### Table of density of states near the Fermi level and mean nearest-neighbour distance for crystals that contain aluminium

Calculated density of states near the Fermi level and mean nearest-neighbour distance (method optB88-vdW, code SIESTA 5.4.2) are tabulated for 10 crystals that contain aluminium.

```json
[
  {"crystal": "NbAlRu2", "structure": "Heusler", "DOS within 0.2 eV of the Fermi level (states/eV per atom)": 0.076, "mean nearest-neighbour distance (Å)": 2.6879},
  {"crystal": "LiAl2Pd", "structure": "Heusler", "DOS within 0.2 eV of the Fermi level (states/eV per atom)": 0.226, "mean nearest-neighbour distance (Å)": 2.6649},
  {"crystal": "AlInAsN", "structure": "Pmm2", "DOS within 0.2 eV of the Fermi level (states/eV per atom)": 0.242, "mean nearest-neighbour distance (Å)": 2.1791},
  {"crystal": "AlRh", "structure": "CsCl type", "DOS within 0.2 eV of the Fermi level (states/eV per atom)": 0.310, "mean nearest-neighbour distance (Å)": 2.6142},
  {"crystal": "Al4Ni3Cu", "structure": "P4/mmm", "DOS within 0.2 eV of the Fermi level (states/eV per atom)": 0.314, "mean nearest-neighbour distance (Å)": 2.5173},
  {"crystal": "AlCu", "structure": "CsCl type", "DOS within 0.2 eV of the Fermi level (states/eV per atom)": 0.339, "mean nearest-neighbour distance (Å)": 2.6028},
  {"crystal": "Al3Rh", "structure": "Cu3Au type", "DOS within 0.2 eV of the Fermi level (states/eV per atom)": 0.346, "mean nearest-neighbour distance (Å)": 2.7579},
  {"crystal": "Al2RhIr", "structure": "Heusler", "DOS within 0.2 eV of the Fermi level (states/eV per atom)": 0.370, "mean nearest-neighbour distance (Å)": 2.6182},
  {"crystal": "Al2CoIr", "structure": "Heusler", "DOS within 0.2 eV of the Fermi level (states/eV per atom)": 0.473, "mean nearest-neighbour distance (Å)": 2.5591},
  {"crystal": "TiAlNi2", "structure": "Heusler", "DOS within 0.2 eV of the Fermi level (states/eV per atom)": 0.864, "mean nearest-neighbour distance (Å)": 2.5488}
]
```

In the table, NbAlRu2 has the lowest density of states near the Fermi level, 0.076 states/eV per atom, and TiAlNi2 the highest, 0.864 states/eV per atom. In this set, knowing the density of states near the Fermi level gives no useful indication of the mean nearest-neighbour distance.